Below are the band gap, ionisation energy and electron affinity of 12 films with (001) faces that contain oxygen. The calculations used HSE06 as implemented in VASP. The geometries used here come from earlier relaxations with PBEsol.

```
crystal          crystal structure                     film  band gap (eV)  ionisation energy (eV)  electron affinity (eV)
ZrGeO4(001)                 I4_1/a                    7.9 Å          5.627                     8.7                   3.074
RbTcO4(001)                 I4_1/a                   13.1 Å          4.902                     8.6                   3.746
ZrO2(001)                        –    8 Å, O at the surface          5.519                     8.2                   2.648
ScNbO4(001)                   P2/c                   10.1 Å          4.600                     7.8                   3.187
NaTaO3(001)                   Pnma                    8.2 Å          3.818                     7.3                   3.480
HfTiO4(001)                   P2/c                    7.6 Å          3.800                     7.0                   3.226
Ge3Sn3S4O8(001)                  –    8 Å, S at the surface          1.375                     6.9                   5.565
LiGaO2(001)               I4_1/amd                   10.7 Å          3.246                     6.8                   3.504
Hf3Se2O4(001)                    –   8 Å, Se at the surface          1.773                     6.3                   4.531
Sc2SnSe2O3(001)                  –  10 Å, Se at the surface          0.763                     5.8                   5.085
KSbO2(001)                    C2/c                    4.6 Å          3.334                     5.3                   1.923
SrCa2O3(001)                     –  14 Å, Sr at the surface          2.821                     3.9                   1.082
```

The band gap ranges from 0.763 eV for Sc2SnSe2O3(001) to 5.627 eV for ZrGeO4(001). Crystals with a larger band gap mostly have a higher ionisation energy as well. KSbO2(001) and Ge3Sn3S4O8(001) go against this tendency. KSbO2(001) has the larger band gap (3.334 eV against 1.375 eV), yet its ionisation energy is lower: 5.3 eV against 6.9 eV.